Maximum atomic spin moment and band gap of crystals that contain tantalum

We calculated the maximum atomic spin moment and band gap of 17 crystals that contain tantalum with PBE+U, running the calculations in GPAW. The table gathers the results. The structures used here were relaxed beforehand with PBEsol, another method.

<table>
<tr><th>crystal</th><th>structure</th><th>max. spin moment of an atom (μB)</th><th>band gap (eV)</th></tr>
<tr><td>Ta2FeRuPb4O12</td><td>I4/mmm</td><td>4.03</td><td>0.000</td></tr>
<tr><td>TaVSe5</td><td>I4mm</td><td>1.85</td><td>0.000</td></tr>
<tr><td>TaVO4</td><td>P-42_1m</td><td>1.83</td><td>2.084</td></tr>
<tr><td>Ta2NbVSe8</td><td>Pmmm</td><td>1.98</td><td>0.000</td></tr>
<tr><td>TaGaCu4O8</td><td>I-4m2</td><td>0.73</td><td>1.693</td></tr>
<tr><td>TaVO4</td><td>I-4m2</td><td>1.87</td><td>0.756</td></tr>
<tr><td>Li4TaCo3O8</td><td>R-3m</td><td>2.81</td><td>0.153</td></tr>
<tr><td>Ta2NbVO8</td><td>Pmmm</td><td>1.87</td><td>0.000</td></tr>
<tr><td>TaFeO4</td><td>I-4m2</td><td>4.16</td><td>2.221</td></tr>
<tr><td>Ti2TaVO8</td><td>Cmm2</td><td>1.78</td><td>0.774</td></tr>
<tr><td>Ti2TaVSe8</td><td>Cmm2</td><td>1.86</td><td>0.000</td></tr>
<tr><td>Ba2TaFeO6</td><td>P4/mmm</td><td>4.21</td><td>0.000</td></tr>
<tr><td>Ta2NbVS8</td><td>Pmmm</td><td>1.80</td><td>0.000</td></tr>
<tr><td>TaNbV2O8</td><td>Imm2</td><td>1.82</td><td>1.728</td></tr>
<tr><td>TaCrO4</td><td>I4_1md</td><td>2.82</td><td>3.045</td></tr>
<tr><td>Ti2TaVS8</td><td>Cmm2</td><td>1.72</td><td>0.000</td></tr>
<tr><td>TaFePb2O6</td><td>P4/mmm</td><td>4.18</td><td>0.466</td></tr>
</table>

The largest maximum atomic spin moment belongs to Ba2TaFeO6 (4.21 μB), the smallest to TaGaCu4O8 (0.73 μB). If you look for a link between maximum atomic spin moment and band gap here, you will not find a clear one. In Ti2TaVO8 1.78 μB, Ti2TaVS8 1.72 μB, Ti2TaVSe8 1.86 μB, a single element moves down its group at each step, yet the maximum atomic spin moment goes up at some steps and down at others.